**Computed band gap and surface energy of selected films with (11-20) faces**

Calculations with PBE in Quantum ESPRESSO 7.5 were carried out for 15 films with (11-20) faces, and the resulting band gap and surface energy are collected below.

```
crystal            crystal structure    film  band gap (eV)  surface energy (J/m²)
Na3Ag2Cl5(11-20)                R-3m   8.1 Å           2.66                  0.248
Cd5Se2S3(11-20)                  R3m   8.5 Å           1.50                  0.294
MgZn3SeS3(11-20)                 R3m   9.9 Å           2.28                  0.378
KYF4(11-20)                     R-3m  10.1 Å           6.33                  0.385
AlIn4As3P2(11-20)                R3m   4.2 Å           1.77                  0.391
Mg4CdS5(11-20)                   R3m   4.1 Å           3.14                  0.437
CuAuSnBi(11-20)                 P3m1   4.4 Å           0.00                  0.458
Ca2ClF3(11-20)                   R3m   5.9 Å           4.99                  0.496
Ga5As3P2(11-20)                  R3m   6.0 Å           0.42                  0.655
AlAg(11-20)                  WC type   7.4 Å           0.00                  0.813
Ag(11-20)                        hcp   8.8 Å           0.00                  0.828
ZrMoN2(11-20)                  P-6m2   6.0 Å           0.00                  1.583
NiPd(11-20)                  WC type   4.1 Å           0.00                  1.681
ZnSiN2(11-20)                   R-3m   4.3 Å           0.00                  2.258
TaNbCN(11-20)                    R3m   9.5 Å           0.00                  2.638
```

The highest surface energy in the table is found for TaNbCN(11-20) (2.638 J/m²), the lowest for Na3Ag2Cl5(11-20) (0.248 J/m²). Crystals with a larger band gap tend to have a lower surface energy, though not without exceptions. The tendency does not hold for Ca2ClF3(11-20) compared with Cd5Se2S3(11-20). With band gap values of 4.99 eV and 1.50 eV, their surface energies are 0.496 J/m² and 0.294 J/m², so the surface energy of Ca2ClF3(11-20) is higher. A mean surface energy of 2.160 J/m² is obtained for the 3 crystals that contain nitrogen, compared with 0.589 J/m² for the rest.